## Crystals that contain magnesium: formation energy and minimum direct gap

For 9 crystals that contain magnesium, the formation energy and minimum direct gap were calculated with VASP at the HSE06 level and are given in the table. Unlike the other columns, the mean atomic mass is not calculated but taken from the formula.

```
crystal     structure  mean atomic mass (u)  formation energy (eV/atom)  minimum direct gap (eV)
Mg3N2            R-3c                    20                     −0.7702                      2.4
MgGeO3            R-3                    29                     −2.2539                      6.2
YMgNO          P4/mmm                    36                     −2.2133                      2.2
Mg2AlAgS4       I-42m                    39                     −1.2283                      3.7
BaMgF4         Cmc2_1                    40                     −3.8868                      9.2
MgGeP2          I-42d                    40                     −0.3755                      2.1
Ba2MgO3         P-3m1                    58                     −2.3763                      3.7
MgBeCd2Te4       P3m1                    96                     −0.5973                      2.1
MgCd4Te5          R3m                   111                     −0.6753                      1.7
```

BaMgF4 has the largest minimum direct gap (9.2 eV) and MgCd4Te5 the smallest (1.7 eV). Crystals with a higher formation energy mostly have a smaller minimum direct gap.

The trend is broken by MgGeP2 and MgCd4Te5. With −0.3755 eV/atom, MgGeP2 has a higher formation energy than MgCd4Te5 with −0.6753 eV/atom, but the minimum direct gap of MgGeP2 (2.1 eV) is larger than that of MgCd4Te5 (1.7 eV). MgGeO3 and YMgNO have nearly the same formation energy (−2.2539 eV/atom and −2.2133 eV/atom) but clearly different minimum direct gaps (6.2 eV and 2.2 eV).